### Data for films that contain titanium: surface energy and density of states near the Fermi level

In the table below, 19 films that contain titanium are listed together with their surface energy and density of states near the Fermi level, which were calculated with PBEsol using CP2K.

| crystal | crystal structure | film | surface energy (J/m²) | DOS within 0.2 eV of the Fermi level (states/eV per atom) |
|---|---|---|---|---|
| TiNi(010) | P2_1/m | 9.9 Å | 2.5 | 0.99 |
| HfTi3N2(010) | Amm2 | 13.9 Å | 2.4 | 0.68 |
| TiTaSi2(11-20) | P-6m2 | 8.7 Å | 2.2 | 0.65 |
| TiMoN(11-20) | P3m1 | 7.5 Å | 3.0 | 0.65 |
| Ti3Nb(100) | I4/mmm | 7.8 Å | 1.9 | 1.83 |
| TiWAsP(010) | Imm2 | 9.9 Å | 2.3 | 0.51 |
| HfTi2N3(10-10) | P-3m1 | 7.9 Å | 3.0 | 0.49 |
| TiNbC2(110) | P4/mmm | 6.6 Å | 1.7 | 0.24 |
| ZrTiSi4(010) | Amm2 | 5.4 Å | 2.3 | 0.77 |
| Ti2NbN3(001) | I4/mmm | 12.8 Å | 1.6 | 0.47 |
| ZrTi2N3(010) | Immm | 6.5 Å | 1.5 | 0.40 |
| TiGeSb(100) | P4/nmm | 9.2 Å | 1.4 | 0.73 |
| HfTiN2(11-20) | P-6m2 | 4.5 Å | 3.0 | 0.67 |
| TiPdSi2(010) | P2_1/m | 3.5 Å | 1.6 | 0.76 |
| TiB(010) | Pnma | 4.6 Å | 3.4 | 0.88 |
| ZrHfTi4N6(100) | C2/m | 4.6 Å | 3.2 | 0.49 |
| ZrTiSi2(010) | Pmc2_1 | 15.4 Å | 2.5 | 0.62 |
| HfTi2CN2(010) | Imm2 | 6.5 Å | 1.7 | 0.31 |
| Ti2Si3Ge(100) | C2 | 4.2 Å | 1.7 | 0.64 |

No clear relation between the surface energy and the density of states near the Fermi level is seen in this table. The highest density of states near the Fermi level in the table is found for Ti3Nb(100) (1.83 states/eV per atom), the lowest for TiNbC2(110) (0.24 states/eV per atom).